**Mean nearest-neighbour distance, surface energy and density of states near the Fermi level of films with (110) faces**

Calculations with PBEsol, performed in Quantum ESPRESSO 7.5, provide the mean nearest-neighbour distance, surface energy and density of states near the Fermi level of the 8 films with (110) faces tabulated below.

| crystal | crystal structure | film | mean nearest-neighbour distance (Å) | surface energy (J/m²) | DOS within 0.2 eV of the Fermi level (states/eV per atom) |
|---|---|---|---|---|---|
| NbC(110) | zinc blende | 6.8 Å | 2.02 | 2.155 | 0.33 |
| NbZn2Fe(110) | P4/mmm | 7.7 Å | 2.54 | 1.946 | 0.65 |
| AlIr(110) | CsCl type | 8.5 Å | 2.54 | 2.156 | 0.41 |
| HfAlPd(110) | half-Heusler | 10.9 Å | 2.59 | 1.694 | 1.20 |
| Cs2WCl6(110) | Fm-3m | 3.6 Å | 2.59 | 0.134 | 1.74 |
| Ti(110) | fcc | 10.0 Å | 2.77 | 2.086 | 1.65 |
| Au(110) | bcc | 11.5 Å | 2.81 | 1.074 | 0.31 |
| CaHg(110) | CsCl type | 15.8 Å | 3.18 | 0.662 | 0.65 |

Of all crystals listed, CaHg(110) shows the largest mean nearest-neighbour distance (3.18 Å). At the other end of the range stands NbC(110), with 2.02 Å. Ordering the crystals by surface energy shows that the mean nearest-neighbour distance mostly runs the other way. Those with a higher surface energy usually have a smaller mean nearest-neighbour distance. A counterexample is provided by Au(110) and Cs2WCl6(110). The former has the higher surface energy, 1.074 J/m² as opposed to 0.134 J/m², but the larger mean nearest-neighbour distance, 2.81 Å as opposed to 2.59 Å.